Sheets that contain zirconium: layer spacing and mean nearest-neighbour distance

SevenNet 0.13.0 was used to calculate layer spacing and mean nearest-neighbour distance at the SevenNet-0+D3(BJ) level for 8 sheets that contain zirconium, and the table reports the values obtained.

```
crystal,form,layer spacing (Å),mean nearest-neighbour distance (Å)
ZrPbBr6,2 layers,6.3034,2.6972
ZrNCl,2 layers,9.2347,2.3496
ZrSnSe3S,2 layers,5.8847,2.6464
ZrS2,"parallel, S over a deeper S",5.6874,2.5669
ZrHf2S6,2 layers,5.7308,2.5427
ZrHf3Se8,2 layers,6.0212,2.6728
ZrMo2O8,2 layers,5.9027,1.8091
ZrSnS4,2 layers,5.6934,2.5730
```

Mean nearest-neighbour distance and layer spacing do not follow each other in any evident way here.